In the following table, 6 crystals of four elements are compared by their effective electron mass and volume per atom, as calculated with LAK in VASP 6.6.1.

```
crystal	structure	electron mass (mₑ)	volume per atom (Å³)
Cs2Cd2Br5Cl	I4/mmm	0.22	34.2
Li2Al3AgTe6	P31m	0.33	27.9
ZrSnPb2O6	I4mm	0.34	14.6
Ca2TiPbO6	Fm-3m	0.37	13.4
Ga2TeSeS	Cc	0.43	28.8
La2LuAlO6	C2/m	1.03	13.1
```

There is a general tendency for the volume per atom to be smaller when the effective electron mass is larger. Against this tendency, the volume per atom of Ga2TeSeS is larger than that of ZrSnPb2O6, 28.8 Å³ as opposed to 14.6 Å³, even though Ga2TeSeS has the larger effective electron mass of the two (0.43 mₑ as opposed to 0.34 mₑ). At 34.2 Å³, Cs2Cd2Br5Cl has the largest volume per atom in the table, and La2LuAlO6, at 13.1 Å³, has the smallest.